The table below lists the electron affinity, maximum atomic spin moment, ionisation energy and band gap of 9 sheets that contain chlorine, all calculated with rVV10 in the unnamed code.

```
crystal             form  electron affinity (eV)  max. spin moment of an atom (μB)  ionisation energy (eV)  band gap (eV)
FeCl3           3 layers                     6.9                             3.815                    7.26           0.36
CdNiCl4     single layer                     5.8                             1.500                    7.20           1.44
CrCl3       single layer                     5.0                             2.639                    6.85           1.88
MnCl3       single layer                     6.2                             3.422                    6.76           0.60
CoCl2           3 layers                     6.1                             2.507                    6.59           0.51
MnZnCl4     single layer                     4.7                             4.354                    6.43           1.71
MnNiBr2Cl2  single layer                     5.7                             4.320                    5.94           0.25
CrClO       single layer                     5.1                             2.400                    5.90           0.83
TiGaCl6     single layer                     5.4                             0.635                    5.68           0.31
```

The maximum atomic spin moment is largest for MnZnCl4, at 4.354 μB, and smallest for TiGaCl6, at 0.635 μB. Sorting by ionisation energy tells little about the maximum atomic spin moment here, as the two do not appear to be related.